Films that contain arsenic compared by minimum direct gap, electron affinity and ionisation energy

For 12 films that contain arsenic, we calculated the minimum direct gap, electron affinity and ionisation energy with PBEsol, using CP2K 2026.2, and collect the results here. Structural relaxation was done separately, with PBE.

```
crystal            crystal structure    film  minimum direct gap (eV)  electron affinity (eV)  ionisation energy (eV)
SrIn2As2(11-20)             P6_3/mmc   8.6 Å                      0.2                     3.5                   3.646
Na2PdAs2(100)                   Cmcm   6.0 Å                      0.4                     2.2                   2.434
Ga3SbAsP(010)                     Cm   6.2 Å                      0.7                     4.8                   4.953
AlGa2Sb2As(100)                 Imm2   4.3 Å                      0.8                     4.2                   4.938
NaMgAs(001)                   P4/nmm  21.6 Å                      0.9                     2.2                   3.086
LuYBiAs(11-20)                   R3m   4.2 Å                      0.9                     3.7                   4.362
In2AsP(110)                    I-42d   8.6 Å                      1.0                     4.1                   5.027
AlGa4As5(100)                    I-4  13.6 Å                      1.0                     3.6                   4.372
In3SbAsN(11-20)                 P3m1   4.2 Å                      1.3                     3.9                   5.185
Ga2InBiAs2(11-20)               P3m1   4.3 Å                      1.4                     3.7                   4.881
Al3Ga2As3P2(100)                Imm2   4.0 Å                      1.9                     3.9                   5.762
PbAs2O6(11-20)                 P-31m   7.5 Å                      2.8                     4.4                   7.214
```

On the whole, entries whose ionisation energy is higher also show a larger minimum direct gap. Despite an ionisation energy of 4.953 eV, higher than the 4.372 eV of AlGa4As5(100), Ga3SbAsP(010) has a minimum direct gap of 0.7 eV, which is smaller than the 1.0 eV of AlGa4As5(100). The largest minimum direct gap in the table belongs to PbAs2O6(11-20) (2.8 eV), the smallest to SrIn2As2(11-20) (0.2 eV).